## Results for crystals of space group C2/m: Fermi velocity, formation energy and mean nearest-neighbour distance

I ran r2SCAN calculations in VASP for 6 crystals of space group C2/m, and the table gives the resulting Fermi velocity, formation energy and mean nearest-neighbour distance. The mean atomic mass requires no calculation beyond the formula itself.

```
crystal,mean atomic mass (u),mean Fermi velocity (×10⁵ m/s),formation energy (eV/atom),mean nearest-neighbour distance (Å)
Ta2I,163,3.91,0.4922,2.73
InSb,118,12.00,0.1358,3.22
CuAg,86,10.44,0.1025,2.58
InAg,111,12.68,0.0094,2.85
GaAuTe2,130,8.44,-0.1266,2.89
ZrNbRe2,139,6.32,-0.1401,2.77
```

Of the crystals listed, InAg has the highest Fermi velocity, at 12.68 ×10⁵ m/s, while Ta2I has the lowest, at 3.91 ×10⁵ m/s. Crystals with a higher Fermi velocity tend to have a lower mean atomic mass, although the trend is not strict. An exception is InSb: its Fermi velocity (12.00 ×10⁵ m/s) is higher than that of CuAg (10.44 ×10⁵ m/s), yet its mean atomic mass (118 u) is higher than that of CuAg (86 u).